What follows is a table of maximum zone-centre phonon frequency without LO shift, transverse speed of sound and Young's modulus for 12 crystals of three elements, computed with MACE at the MACE-MPA-0 level.

| crystal | max. phonon at Γ, no LO shift (cm⁻¹) | transverse speed of sound (km/s) | Young's modulus (GPa) |
|---|---|---|---|
| Li2PbO2 (C2/c) | 744.14 | 1.505 | 34 |
| CsHgCl3 (cubic perovskite) | 187.47 | 1.557 | 30 |
| ScInSe3 (Cm) | 254.94 | 1.691 | 37 |
| AlPSe4 (I-4) | 364.34 | 1.712 | 27 |
| Mg2AgAu (P4/mmm) | 233.89 | 1.775 | 68 |
| TiCo4W (F-43m) | 356.29 | 2.763 | 215 |
| NbAl5Pt2 (I4/mmm) | 322.03 | 2.816 | 173 |
| AlCo2Cu (P-6m2) | 314.43 | 2.942 | 167 |
| GaCo4Ru3 (P4/mmm) | 210.98 | 3.178 | 265 |
| Nb3V3S8 (Pm) | 372.66 | 3.265 | 117 |
| MgZn6O7 (C2/m) | 514.10 | 3.352 | 185 |
| ScAsO4 (Cmmm) | 747.48 | 4.483 | 235 |

As a rule, though not without exceptions, the crystals whose Young's modulus is higher are also those whose transverse speed of sound is higher. Set against Nb3V3S8, TiCo4W breaks the pattern: with 215 GPa its Young's modulus is higher than the 117 GPa of Nb3V3S8, but with 2.763 km/s its transverse speed of sound is lower than the 3.265 km/s of Nb3V3S8.